The table below lists the densities of 16 crystals of two elements, calculated with PBE in GPAW 26.7.0. The mean atomic mass is not a calculated result. It follows directly from the formula. Volumes from PBE tend to be slightly larger than measured ones, which makes the densities slightly too low.

```json
[
  {"crystal": "AlCl (rock salt)", "mean atomic mass (u)": 31.22, "density (g/cm³)": 1.8},
  {"crystal": "ScS (rock salt)", "mean atomic mass (u)": 38.51, "density (g/cm³)": 3.6},
  {"crystal": "GaF (zinc blende)", "mean atomic mass (u)": 44.36, "density (g/cm³)": 3.3},
  {"crystal": "ZnS (zinc blende)", "mean atomic mass (u)": 48.72, "density (g/cm³)": 4.0},
  {"crystal": "RbCl (CsCl type)", "mean atomic mass (u)": 60.46, "density (g/cm³)": 3.1},
  {"crystal": "MnBr2 (fluorite)", "mean atomic mass (u)": 71.58, "density (g/cm³)": 4.6},
  {"crystal": "GaAs (zinc blende)", "mean atomic mass (u)": 72.32, "density (g/cm³)": 5.0},
  {"crystal": "Ag2O (Pn-3m)", "mean atomic mass (u)": 77.25, "density (g/cm³)": 6.9},
  {"crystal": "PrO (rock salt)", "mean atomic mass (u)": 78.45, "density (g/cm³)": 8.3},
  {"crystal": "AgBr (rock salt)", "mean atomic mass (u)": 93.89, "density (g/cm³)": 6.3},
  {"crystal": "CuI (wurtzite)", "mean atomic mass (u)": 95.22, "density (g/cm³)": 5.5},
  {"crystal": "InPd (CsCl type)", "mean atomic mass (u)": 110.62, "density (g/cm³)": 10.2},
  {"crystal": "TaSe2 (CdI2 type)", "mean atomic mass (u)": 112.96, "density (g/cm³)": 7.8},
  {"crystal": "InTe (rock salt)", "mean atomic mass (u)": 121.21, "density (g/cm³)": 6.5},
  {"crystal": "CsI (CsCl type)", "mean atomic mass (u)": 129.91, "density (g/cm³)": 4.3},
  {"crystal": "TaRu (CsCl type)", "mean atomic mass (u)": 141.01, "density (g/cm³)": 14.7}
]
```

At the top of the density range sits TaRu with 14.7 g/cm³. At the bottom is AlCl with 1.8 g/cm³. By and large, density increases along with mean atomic mass across these crystals. One exception: CsI has the higher mean atomic mass (129.91 u against 77.25 u for Ag2O), yet its density (4.3 g/cm³) is lower than that of Ag2O (6.9 g/cm³). CsI is less dense than Ag2O even though its atoms are heavier. The reason is that they take up more room: 50.6 Å³ per atom against 18.6 Å³.